Table of density of states near the Fermi level and distance to the site's neighbours for point defects in crystals that contain iridium

We calculated the density of states near the Fermi level and distance to the site's neighbours of 9 point defects in crystals that contain iridium with PBEsol in the unnamed plane-wave code. The results are collected in the table below.

| crystal | crystal structure | defect | DOS within 0.4 eV of the Fermi level (states/eV per atom) | mean distance to neighbours (Å) |
|---|---|---|---|---|
| Ir3S8 | R-3 | P-doped, cell of 33 atoms | 0.122 | 2.298 |
| TaIrSi | Pnma | Ni-doped, cell of 24 atoms | 0.348 | 2.354 |
| Al3Ir | P6_3/mmc | 5.56% Pt | 0.237 | 2.693 |
| BaIn9Ir2 | P6/mmm | Fe-doped, cell of 24 atoms | 0.279 | 2.716 |
| Ir3Mo | P6_3/mmc | 16.7% Nb | 0.572 | 2.738 |
| VIr3 | I4/mmm | Ag-doped, cell of 32 atoms | 0.773 | 2.745 |
| Cu6PtIr3 | P-6m2 | 25% Pb | 0.772 | 2.777 |
| Ir5Sn7 | I4mm | Pt-doped, cell of 36 atoms | 0.363 | 2.787 |
| Nb3Ir | Pm-3n | Mn-doped, cell of 32 atoms | 0.782 | 2.932 |

Mn-doped Nb3Ir has the highest density of states near the Fermi level, 0.782 states/eV per atom. P-doped Ir3S8 has the lowest, 0.122 states/eV per atom. When the crystals are compared by density of states near the Fermi level, those with a higher density of states near the Fermi level mostly also have a larger distance to the site's neighbours. Compare Ag-doped VIr3 and Pt-doped Ir5Sn7. Ag-doped VIr3 has the higher density of states near the Fermi level, 0.773 states/eV per atom against 0.363 states/eV per atom. Its distance to the site's neighbours, however, is smaller: 2.745 Å against 2.787 Å.